For this table we took 6 crystals of space group I-4m2 and ran PBE+D3(BJ) calculations in SIESTA to get their minimum optical phonon frequency, volume per atom and maximum zone-centre phonon frequency without LO shift. The mean atomic mass was simply worked out from each formula and was not part of the calculated results.

```json
[
  {"crystal": "Al3As2N", "min. optical phonon at Γ (cm⁻¹)": 77, "volume per atom (Å³)": 17.878, "mean atomic mass (u)": 41, "max. phonon at Γ, no LO shift (cm⁻¹)": 488.8},
  {"crystal": "Ga3As2N", "min. optical phonon at Γ (cm⁻¹)": 62, "volume per atom (Å³)": 18.956, "mean atomic mass (u)": 62, "max. phonon at Γ, no LO shift (cm⁻¹)": 439.0},
  {"crystal": "AlIn2P3", "min. optical phonon at Γ (cm⁻¹)": 61, "volume per atom (Å³)": 23.931, "mean atomic mass (u)": 58, "max. phonon at Γ, no LO shift (cm⁻¹)": 417.6},
  {"crystal": "In3As2N", "min. optical phonon at Γ (cm⁻¹)": 36, "volume per atom (Å³)": 24.120, "mean atomic mass (u)": 85, "max. phonon at Γ, no LO shift (cm⁻¹)": 375.9},
  {"crystal": "Ga2InAs3", "min. optical phonon at Γ (cm⁻¹)": 53, "volume per atom (Å³)": 25.094, "mean atomic mass (u)": 80, "max. phonon at Γ, no LO shift (cm⁻¹)": 254.8},
  {"crystal": "AlIn2Sb3", "min. optical phonon at Γ (cm⁻¹)": 37, "volume per atom (Å³)": 33.138, "mean atomic mass (u)": 104, "max. phonon at Γ, no LO shift (cm⁻¹)": 311.7}
]
```

For volume per atom, the range ran from 17.878 Å³ for Al3As2N up to 33.138 Å³ for AlIn2Sb3. Crystals whose maximum zone-centre phonon frequency without LO shift was higher usually had a volume per atom that was smaller, with some exceptions. One exception was AlIn2Sb3 against Ga2InAs3. AlIn2Sb3 had the higher maximum zone-centre phonon frequency without LO shift (311.7 cm⁻¹ against 254.8 cm⁻¹), yet its volume per atom was larger, 33.138 Å³ against 25.094 Å³. Averaged over the 3 crystals that contain nitrogen, the volume per atom came to 20.318 Å³, and over the rest to 27.388 Å³.